### Results for crystals that contain antimony: isotopically pure lattice thermal conductivity at 300 K and formation energy

The table below lists the isotopically pure lattice thermal conductivity at 300 K and formation energy of 17 crystals that contain antimony, as calculated with r2SCAN in VASP.

```
crystal       structure  lattice thermal conductivity at 300 K, single isotopes (W/(m K))  formation energy (eV/atom)
Ga2InSbAs2         P3m1                                                                11                      -0.274
GaAlSb2          Pmn2_1                                                                37                      -0.239
GaIn2SbAs2        I-4m2                                                                10                      -0.306
In2SbAs            P3m1                                                                12                      -0.284
GaSb        zinc blende                                                                41                      -0.232
K2Mg2SbP           P4mm                                                                 3                      -0.744
Al2Ga2SbP3         Amm2                                                                28                      -0.463
AlIn2Sb3           P3m1                                                                14                      -0.233
Ga4SbAs3          P-43m                                                                28                      -0.371
CsMgSb           P4/nmm                                                                 2                      -0.739
Ga2SbAs             R3m                                                                24                      -0.307
AlInSbP            Pmm2                                                                23                      -0.327
In3SbP2           I-4m2                                                                16                      -0.282
NaMgSb           P4/nmm                                                                 2                      -0.655
Rb2Mg2SbP          P4mm                                                                 2                      -0.725
LiZnSb           P6_3mc                                                                 2                      -0.459
Ba2AgSb         Heusler                                                                 1                      -0.865
```

As a rule, though not without exceptions, the crystals with the higher isotopically pure lattice thermal conductivity at 300 K are also those with the higher formation energy. One exception is Al2Ga2SbP3, compared with Ga2InSbAs2. Although the isotopically pure lattice thermal conductivity at 300 K of Al2Ga2SbP3 is higher (28 W/(m K) against 11 W/(m K)), its formation energy (-0.463 eV/atom) is lower than that of Ga2InSbAs2 (-0.274 eV/atom). The highest isotopically pure lattice thermal conductivity at 300 K in the table belongs to GaSb (41 W/(m K)). The lowest belongs to Ba2AgSb (1 W/(m K)).